Using the unnamed code with r2SCAN, the defect formation energy, outward shift of the neighbours and density of states near the Fermi level were calculated for 6 point defects in crystals that contain carbon, and the results are gathered in the table.

| crystal | crystal structure | defect | defect formation energy (eV) | mean outward shift of neighbours (Å) | DOS within 0.4 eV of the Fermi level (states/eV per atom) |
|---|---|---|---|---|---|
| NbSiC2 | P6_3mc | C-on-Si antisite, cell of 32 atoms | 4.6 | -0.2 | 0.36 |
| NbSi3C4 | P3m1 | Si vacancy (site 3 of 3), cell of 31 atoms | 6.1 | 0.3 | 0.26 |
| Nb2AsC | P6_3/mmc | Nb vacancy, cell of 31 atoms | 3.2 | 0.0 | 0.28 |
| Zr2Al4C5 | R-3m | Al vacancy (site 1 of 2), cell of 43 atoms | 5.9 | 0.3 | 0.10 |
| SnGeSiC | Pm | Si vacancy (next to 4 Ge), cell of 23 atoms | 0.6 | -0.5 | 0.12 |
| HfTaC2 | R-3m | Ta vacancy, cell of 27 atoms | 6.1 | 0.1 | 0.20 |

Broadly, crystals with a higher defect formation energy also tend to have a larger outward shift of the neighbours. Not every crystal follows this pattern. Compare the Ta vacancy in HfTaC2 and the Al vacancy in Zr2Al4C5, whose defect formation energy values are 6.1 eV and 5.9 eV, respectively. Although the defect formation energy of the Ta vacancy in HfTaC2 is higher, its outward shift of the neighbours (0.1 Å) is smaller than that of the Al vacancy in Zr2Al4C5 (0.3 Å). Each defect is treated as neutral, and its energy is for atoms exchanged with the pure elements.